### Computed density of states near the Fermi level and defect formation energy across point defects in crystals that contain titanium

For 11 point defects in crystals that contain titanium, density of states near the Fermi level and defect formation energy were computed with VASP 6.6.1 at the PBE level and are collected below.

```
crystal,crystal structure,defect,DOS within 0.4 eV of the Fermi level (states/eV per atom),defect formation energy (eV)
HfTiW4,F-43m,"Ti vacancy, cell of 23 atoms",0.743,5.72
ZrTi2N3,P-3m1,"Zr-on-Ti antisite, cell of 24 atoms",0.379,0.20
Ti4NbN5,C2/m,"N vacancy (next to 2 Nb and 4 Ti), cell of 29 atoms",0.453,2.15
TiWSi2,Imm2,"Ti vacancy, cell of 31 atoms",0.484,2.47
Ti2AlN,P6_3/mmc,"H interstitial, cell of 33 atoms",0.440,0.12
Ti2TaAl11Ni2,P4mm,"Ti-on-Ni antisite (next to 12 Al), cell of 32 atoms",0.493,0.51
TiMoN,P31m,"N vacancy (site 1 of 2), cell of 26 atoms",0.574,2.93
TiAl3Ni2,P-3m1,"Ni vacancy, cell of 23 atoms",0.755,1.47
Ti2SiGe,Pmmm,"Ti vacancy (site 2 of 2), cell of 31 atoms",0.696,1.62
Hf4TiCN4,R3m,"N vacancy (site 1 of 4), cell of 29 atoms",0.303,2.76
TiMoC2,R-3m,"Mo vacancy, cell of 27 atoms",0.343,4.06
```

- We see no systematic dependence of defect formation energy on density of states near the Fermi level here.
- Despite similar densities of states near the Fermi level, 0.743 states/eV per atom for the Ti vacancy in HfTiW4 and 0.755 states/eV per atom for the Ni vacancy in TiAl3Ni2, their defect formation energies differ clearly: 5.72 eV against 1.47 eV.
- Among the 5 crystals that contain nitrogen, the mean density of states near the Fermi level is 0.430 states/eV per atom. For all others it is 0.586 states/eV per atom.
- We find the lowest density of states near the Fermi level for the N vacancy in Hf4TiCN4, 0.303 states/eV per atom, and the highest for the Ni vacancy in TiAl3Ni2, 0.755 states/eV per atom.

Here the defects carry no charge, and their energies assume atoms are exchanged with the pure elements.